Densities of states near the Fermi level for crystals of three elements

The table lists densities of states near the Fermi level for 17 crystals of three elements, calculated with LAK in VASP 6.6.1. The calculations use structures relaxed earlier with PBEsol. Mean atomic mass is fixed by the formula and is not a calculated quantity.

| crystal | DOS within 0.2 eV of the Fermi level (states/eV per atom) | mean atomic mass (u) |
|---|---|---|
| TaNbCo6 (P-6m2) | 0.747 | 78.4 |
| V3NiSi4 (R3) | 0.618 | 40.5 |
| Li3SbTe4 (Pm-3m) | 0.562 | 81.6 |
| Nb2MoN3 (I4/mmm) | 0.521 | 54.0 |
| FeCo2Ni (P3m1) | 0.483 | 58.1 |
| VSiC2 (P6_3mc) | 0.439 | 25.8 |
| AgAuSn8 (C222) | 0.407 | 125.5 |
| Ti3AlN4 (Pm-3m) | 0.351 | 28.3 |
| Zn4OsN4 (P-43m) | 0.336 | 56.4 |
| Ag3AuSn4 (P2/m) | 0.331 | 124.4 |
| CoRuSi4 (R-3m) | 0.319 | 45.4 |
| BaInAs (I4_1md) | 0.263 | 109.0 |
| HfMoO4 (Cmmm) | 0.211 | 56.4 |
| Ta2VN3 (P-6) | 0.148 | 75.8 |
| AgGeB (P6_3/mmc) | 0.145 | 63.8 |
| TaNb2N3 (P-6m2) | 0.043 | 68.1 |
| TaNbN2 (Imm2) | 0.030 | 75.5 |

Density of states near the Fermi level: maximum 0.747 states/eV per atom (TaNbCo6), minimum 0.030 states/eV per atom (TaNbN2). The data show no clear dependence of mean atomic mass on density of states near the Fermi level.